Below are surface energy, work function and mean nearest-neighbour distance of 10 films with (001) faces. The values come from PBEsol calculations run in GPAW.

```
crystal         crystal structure    film  surface energy (J/m²)  work function (eV)  mean nearest-neighbour distance (Å)
Mo(001)                       bcc   6.3 Å                   3.56                3.95                                 2.59
PtMo(001)                    Pmma  19.7 Å                   2.51                5.24                                 2.71
W3Mo2Si10(001)               C2/m  14.8 Å                   2.43                5.05                                 2.56
Nb2MoSi6(001)                C222   6.5 Å                   2.42                4.01                                 2.55
HfC(001)                rock salt   4.6 Å                   2.09                3.13                                 2.20
Hf2TaC3(001)               I4/mmm  20.4 Å                   1.90                3.53                                 2.23
ZrTa2C3(001)               I4/mmm  20.3 Å                   1.89                3.74                                 2.20
HfTa2C3(001)               I4/mmm  13.5 Å                   1.88                3.72                                 2.19
Al4Ga(001)                   C2/m   6.1 Å                   1.06                4.25                                 2.79
Al2GaAs3(001)                Immm  22.4 Å                   0.87                4.72                                 2.59
```

- Crystals with a larger work function mostly have a larger mean nearest-neighbour distance as well.
- Compare W3Mo2Si10(001) and Al4Ga(001): work function is 5.05 eV and 4.25 eV, mean nearest-neighbour distance is 2.56 Å and 2.79 Å. So W3Mo2Si10(001) has the larger work function but the smaller mean nearest-neighbour distance.
- Work function ranges from 3.13 eV for HfC(001) to 5.24 eV for PtMo(001).